Point defects in crystals that contain zinc and their maximum atomic spin moment and maximum gap near the Fermi level

For 11 point defects in crystals that contain zinc, we calculated the maximum atomic spin moment and maximum gap near the Fermi level with r2SCAN+D3(BJ) as implemented in the unnamed code. The calculations used structures that had previously been relaxed with r2SCAN.

| crystal | crystal structure | defect | max. spin moment of an atom (μB) | max. gap near the Fermi level (eV) |
|---|---|---|---|---|
| Mg3ZnO4 | Pm-3m | Cu-doped, cell of 32 atoms | 0.687 | 1.730 |
| MgZn5O6 | Cm | Ag-doped, cell of 36 atoms | 0.264 | 1.189 |
| KZnF3 | cubic perovskite | K vacancy, cell of 34 atoms | 0.064 | 4.800 |
| K2MgZnF6 | Fm-3m | 25% Tl | 0.199 | 3.459 |
| Mg2Zn3O5 | R-3m | Ag-doped, cell of 40 atoms | 0.371 | 1.187 |
| Mg2ZnSe2S | I-4m2 | 11.1% As | 0.326 | 0.921 |
| ZnF2 | P4_2/mnm | Zn vacancy, cell of 23 atoms | 0.181 | 4.756 |
| MgZnCdO3 | P3m1 | Cd vacancy (site 1 of 2), cell of 35 atoms | 0.520 | 0.577 |
| ZnSiO3 | Imm2 | P-doped, cell of 50 atoms | 0.292 | 1.065 |
| ZnS | P6_3mc | Rh-doped, cell of 32 atoms | 1.739 | 0.633 |
| Zn4SeS3 | P-43m | In-doped, cell of 32 atoms | 0.166 | 1.551 |

The maximum gap near the Fermi level is largest for the K vacancy in KZnF3 and smallest for the Cd vacancy in MgZnCdO3. A larger maximum gap near the Fermi level generally goes with a smaller maximum atomic spin moment, although not in every case. A departure from this pattern appears for Cu-doped Mg3ZnO4 and P-doped ZnSiO3. The maximum gap near the Fermi level is larger for Cu-doped Mg3ZnO4 (1.730 eV) than for P-doped ZnSiO3 (1.065 eV), yet the maximum atomic spin moment is larger for Cu-doped Mg3ZnO4 (0.687 μB) than for P-doped ZnSiO3 (0.292 μB). The same kind of deviation occurs for K2MgZnF6 with 25% Tl and In-doped Zn4SeS3. K2MgZnF6 with 25% Tl shows the larger maximum gap near the Fermi level of the two, 3.459 eV compared with 1.551 eV. Its maximum atomic spin moment is still larger than that of In-doped Zn4SeS3, 0.199 μB compared with 0.166 μB.